## A look at ionisation energy, surface energy and minimum direct gap in films that contain oxygen

The table below lists the ionisation energy, surface energy and minimum direct gap of 7 films that contain oxygen, all calculated with LDA in GPAW.

| crystal | crystal structure | film | ionisation energy (eV) | surface energy (J/m²) | minimum direct gap (eV) |
|---|---|---|---|---|---|
| HfTiO4(010) | Pc | 9.8 Å | 8.015 | 1.30 | 3.68 |
| ZrHfO4(001) | P2_1/c | 8.0 Å | 6.653 | 1.73 | 3.31 |
| ScTaO4(001) | P2/c | 10.1 Å | 7.007 | 1.66 | 3.23 |
| TiSnO4(100) | I-4m2 | 7.6 Å | 7.397 | 0.93 | 3.18 |
| Al2O3(001) | C2/m | 21.7 Å | 6.891 | 1.93 | 3.04 |
| Al2CO(11-20) | P-6m2 | 5.1 Å | 5.063 | 1.54 | 2.45 |
| RbScO2(11-20) | R-3m | 8.0 Å | 3.719 | 1.08 | 2.37 |

Looking at minimum direct gap alone, HfTiO4(010) leads with 3.68 eV, and RbScO2(11-20) trails with 2.37 eV. Where the ionisation energy is higher, the minimum direct gap is mostly larger too. TiSnO4(100) and ZrHfO4(001) go against this tendency. TiSnO4(100) has the higher ionisation energy (7.397 eV against 6.653 eV), yet its minimum direct gap is smaller than that of ZrHfO4(001): 3.18 eV compared with 3.31 eV.